The table lists the elastic constant C11, lattice parameter a and elastic constant C13 of 6 crystals of space group P-3, all calculated with PBE in GPAW.

```
crystal     C11 (GPa)  a (Å)  C13 (GPa)
Ag2SnAs2S6      97.16  6.483          3
Tl2SnAs2S6      66.90  6.759         10
K2O             47.38  7.041         12
K2Si2Pb2O7      97.33  5.735         13
TiTl2As2S6      69.29  6.599         14
HfTl2As2S6      67.09  6.737         15
```

If the table is ordered by rising elastic constant C11, it is ordered by falling lattice parameter a. The largest lattice parameter a in the table belongs to K2O (7.041 Å), the smallest to K2Si2Pb2O7 (5.735 Å).